# A table of distance to the site's neighbours and change in volume per atom for carbon-doped crystals

Below are the distance to the site's neighbours and change in volume per atom of 12 carbon-doped crystals. All values were calculated with MACE-MPA-0 in MACE.

```
crystal	crystal structure	defect	mean distance to neighbours (Å)	change in volume (%)
Li4HN	I4_1/a	C-doped, cell of 60 atoms	2.16	1.8
KN3	I4/mcm	C-doped, +1.5% biaxial strain in the (001) plane, cell of 32 atoms	2.81	1.3
ScAl3N4	Pm-3m	C-doped, cell of 32 atoms	2.13	1.0
HfN	zinc blende	C-doped, cell of 32 atoms	2.14	0.9
TaNb3N4	Cm	C-doped, cell of 24 atoms	2.24	0.5
InAlN2	Cm	C-doped, cell of 36 atoms	2.08	0.4
AcN	wurtzite	C-doped, cell of 48 atoms	2.63	0.0
AlP	NiAs type	C-doped, −0.5% biaxial strain in the (0001) plane, cell of 72 atoms	2.22	-0.5
GaB2As3	P3m1	C-doped, cell of 24 atoms	2.11	-0.7
HfB2	P6/mmm	C-doped, cell of 24 atoms	1.80	-1.4
Na2CuP	Cmcm	C-doped, cell of 32 atoms	1.88	-1.5
Al2PN	R3m	C-doped, cell of 28 atoms	1.95	-4.3
```

- Crystals with a larger change in volume per atom mostly have a larger distance to the site's neighbours as well.
- An exception is C-doped ScAl3N4, whose change in volume per atom of 1.0 % is larger than that of C-doped AcN (0.0 %), while its distance to the site's neighbours, 2.13 Å, is smaller than that of C-doped AcN, 2.63 Å.
- The comparison of C-doped Li4HN and C-doped TaNb3N4 gives one more exception. For C-doped Li4HN, the change in volume per atom is 1.8 % and the distance to the site's neighbours is 2.16 Å, while for C-doped TaNb3N4 they are 0.5 % and 2.24 Å, so here the larger change in volume per atom comes with a distance to the site's neighbours that is smaller.
- Taking the 3 crystals that contain phosphorus separately, their mean change in volume per atom is −2.1 %, compared with 0.4 % for the remaining crystals.
- Among these crystals, the change in volume per atom is largest for C-doped Li4HN (1.8 %) and smallest for C-doped Al2PN (−4.3 %).